### Point defects in crystals that contain niobium: substitution energy and change in volume per atom

MACE 0.3.16 was used with MACE-MPA-0 for all entries. The table holds substitution energy and change in volume per atom. It covers 13 point defects in crystals that contain niobium.

| crystal | crystal structure | defect | substitution energy (eV) | change in volume (%) |
|---|---|---|---|---|
| Nb3Sb | P4_2/mmc | V-doped, −2.4% biaxial strain in the (001) plane, cell of 32 atoms | 0.03 | -0.41 |
| Nb3Bi | Pm-3n | Cd-doped, cell of 32 atoms | 0.69 | -0.01 |
| Nb2AsC | P6_3/mmc | Bi-doped, cell of 32 atoms | 1.93 | 2.06 |
| NbAs | I4_1md | W-doped, cell of 36 atoms | 1.53 | -0.44 |
| TaNbCN | P3m1 | P-doped, cell of 36 atoms | 1.24 | 1.84 |
| KNbO3 | R3m | Ti-doped, cell of 35 atoms | 0.51 | -0.79 |
| Li3NbS4 | P-43m | Cu-doped, cell of 32 atoms | 1.57 | -3.28 |
| Ta4NbC5 | C2/m | W-doped, cell of 30 atoms | 1.50 | -0.34 |
| HfTa4NbC6 | P2/m | B-doped, cell of 24 atoms | -0.14 | 0.76 |
| YNbB4 | Pmmm | Ta-doped, cell of 24 atoms | -0.08 | -0.29 |
| NbSiC2 | P6_3mc | Ga-doped, cell of 32 atoms | 1.14 | 0.30 |
| Li2NbBiO6 | R-3 | Ti-doped, cell of 40 atoms | -6.12 | -3.69 |
| Ti2NbMoN4 | P-3m1 | W-doped, cell of 32 atoms | 0.27 | 0.00 |

The substitution energy and the change in volume per atom show no clear relation in this table. Among these crystals, Bi-doped Nb2AsC has the highest substitution energy. Ti-doped Li2NbBiO6 has the lowest one. Two conventions apply. The defects are neutral. Atoms are exchanged with the pure elements.